Calculated band gap, mean nearest-neighbour distance and density of crystals of space group I-42d

The table that follows gathers 15 crystals of space group I-42d together with their band gap, mean nearest-neighbour distance and density. The values are not measured but calculated, with LDA as implemented in SIESTA 5.4.2.

```
crystal,band gap (eV),mean nearest-neighbour distance (Å),density (g/cm³)
LiBO2,7.1,1.59,2.972
GaAlN2,3.3,1.89,4.846
AlCuS2,2.0,2.26,3.601
AlAuS2,1.0,2.31,5.918
AlAgS2,2.0,2.31,4.064
ZnSiAs2,1.1,2.37,4.834
Ga2AsP,1.2,2.37,4.821
CdGeP2,0.9,2.38,4.714
ZnSnP2,0.9,2.39,4.650
Ga2SbP,0.9,2.43,5.137
Ga2BiP,0.0,2.46,6.348
Si3Sn,0.0,2.55,4.696
RbInS2,1.8,2.65,3.912
HgCdTe2,0.0,2.79,7.045
GeSnSb2,0.0,2.94,7.041
```

Going down the group in the series Ga2AsP 1.2 eV, Ga2SbP 0.9 eV, Ga2BiP 0.0 eV, I find that the band gap decreases at every step. I find that mean nearest-neighbour distance and band gap tend to move in opposite directions: where the mean nearest-neighbour distance is larger, the band gap is usually smaller. Consider RbInS2 and CdGeP2. The mean nearest-neighbour distance is 2.65 Å for RbInS2 and 2.38 Å for CdGeP2, so RbInS2 has the larger mean nearest-neighbour distance. Its band gap, however, is larger: 1.8 eV, as against 0.9 eV.